The numbers below are calculated, not measured. They give band gap and formation energy for 8 crystals of space group P-3m1 that contain selenium, from PBEsol runs in VASP. The mean atomic mass only depends on the formula. It isn't one of the calculated values.

```
crystal     band gap (eV)  mean atomic mass (u)  formation energy (eV/atom)
Sr3SeS2             2.099                  67.7                     -2.1458
LiGaSe2             0.589                  58.7                     -0.7687
MgPb2Se3            0.291                 112.6                     -0.7455
Pb6SeS5             0.180                 123.5                     -0.5491
Sn6SeS5             0.000                  79.3                     -0.4584
Cd2SnTeSe2          0.000                 104.8                     -0.3983
Cd6Te5Se            0.000                 116.0                     -0.2843
Ge6SeS5             0.000                  56.3                     -0.2645
```

There is a rough inverse trend. A higher formation energy mostly comes with a smaller band gap.